## Calculated Young's modulus and minimum optical phonon frequency of crystals that contain zinc

Each row of the table is one of 14 crystals that contain zinc, with its Young's modulus and minimum optical phonon frequency as obtained from MACE-MPA-0 calculations in MACE 0.3.16.

```
crystal,structure,Young's modulus (GPa),min. optical phonon at Γ (cm⁻¹)
Zn3AsP,Cmme,45.0,-66.76
Zn2Hg2SeS3,R3m,53.6,24.61
Ca2Zn3O5,R3m,54.2,24.07
MgZn3Se4,Cm,57.1,50.81
Zn4TeSe3,P-43m,61.7,55.24
Li4ZnAg2Si,R3m,65.5,66.21
ZnP2,Pna2_1,84.8,76.17
Zn2CdCoO4,Pm,84.9,64.00
Y2ZnRh,P4/mmm,89.2,80.72
ZnCuO2,P4/mmm,108.4,115.88
MgZn4O5,Cm,115.8,101.96
ScZn5,P6/mmm,129.4,32.48
ZnIn2SnO6,R3,142.4,102.51
Zn2Al3InO8,R-3m,214.6,128.48
```

- Looking at the minimum optical phonon frequency column, Zn2Al3InO8 comes out on top with 128.48 cm⁻¹ and Zn3AsP at the bottom with -66.76 cm⁻¹.
- The Young's modulus mostly follows the minimum optical phonon frequency, so that a higher minimum optical phonon frequency tends to come with a higher Young's modulus.
- This does not hold for ZnP2 and ScZn5. Although ZnP2 has the higher minimum optical phonon frequency of the two (76.17 cm⁻¹ against 32.48 cm⁻¹), its Young's modulus is lower, at 84.8 GPa against 129.4 GPa.
- Taken together, the 6 crystals in the table that contain oxygen have a mean minimum optical phonon frequency of 89.48 cm⁻¹. For the other crystals, the mean is 39.94 cm⁻¹.

When reading the table of phonon frequencies, treat a negative value as an imaginary frequency. Its presence shows that this form of the structure is not stable.